## Calculated effective electron mass and band gap for crystals of three elements

Calculations with LDA+U in SIESTA 5.4.2 supplied the effective electron mass and band gap for the 15 crystals of three elements listed here. Before these calculations, the structures were relaxed with a different method, r2SCAN. The mean atomic mass is included for reference. It depends only on the formula and not on any calculation.

| crystal | structure | mean atomic mass (u) | electron mass (mₑ) | band gap (eV) |
|---|---|---|---|---|
| MgTiO3 | P4mm | 24 | 0.538 | 3.203 |
| MgZrO3 | P4mm | 33 | 0.439 | 2.328 |
| HfTiO4 | Pc | 48 | 1.724 | 3.098 |
| BaZrO3 | I4/m | 55 | 2.598 | 3.388 |
| NiCO3 | R-3c | 24 | 2.496 | 2.770 |
| HfGe3O8 | C2/m | 44 | 0.289 | 1.794 |
| PbZrO3 | cubic perovskite | 69 | 0.268 | 2.238 |
| SnSiO4 | I-4 | 35 | 0.858 | 3.366 |
| BaSnO3 | I4/m | 61 | 0.349 | 1.431 |
| TiSiO4 | F-43m | 23 | 4.553 | 4.246 |
| TiGe3O8 | C2/m | 33 | 1.169 | 1.947 |
| SiGeO4 | I-4 | 27 | 1.138 | 4.914 |
| ZrHfO4 | Pc | 56 | 1.841 | 3.746 |
| SnPbO3 | cubic perovskite | 75 | 0.222 | 0.932 |
| MgSn2O5 | Cmcm | 43 | 0.264 | 1.860 |

Of all the entries, SiGeO4 shows the largest band gap and SnPbO3 the smallest: 4.914 eV against 0.932 eV. Crystals with a larger band gap tend, on the whole, to have a larger effective electron mass as well. The trend fails for SiGeO4 against NiCO3: SiGeO4 leads in band gap (4.914 eV against 2.770 eV), but its effective electron mass is smaller (1.138 mₑ against 2.496 mₑ). Those 3 crystals that contain silicon average 4.175 eV in band gap, while the remaining ones average 2.395 eV.